The lattice parameter a and isotopically pure lattice thermal conductivity at 300 K shown here were calculated for 8 crystals of space group R3m that contain phosphorus with UPET 0.3.1 at the PET-OMat-S level.

```
crystal      a (Å)  lattice thermal conductivity at 300 K, single isotopes (W/(m K))
B7Sb2As2P3  3.4271                                                               143
AlBP2       3.5297                                                                60
Ga3B2P5     3.6162                                                                28
Al2Ga3P5    3.8944                                                                43
Ga7As6P     4.0432                                                                24
Al2In3P5    4.0812                                                                27
Ga5SbAs3P   4.0988                                                                15
In5SbAs3P   4.4033                                                                 7
```

- A larger lattice parameter a tends to come with a lower isotopically pure lattice thermal conductivity at 300 K.
- Compare Al2Ga3P5 and Ga3B2P5. With 3.8944 Å, the lattice parameter a of Al2Ga3P5 is larger than the 3.6162 Å of Ga3B2P5, yet its isotopically pure lattice thermal conductivity at 300 K, 43 W/(m K), is higher than 28 W/(m K).
- B7Sb2As2P3 has the highest isotopically pure lattice thermal conductivity at 300 K in the table (143 W/(m K)), and In5SbAs3P has the lowest isotopically pure lattice thermal conductivity at 300 K (7 W/(m K)).

The calculations say nothing about whether all of these crystals can be prepared. A number of them are purely hypothetical so far.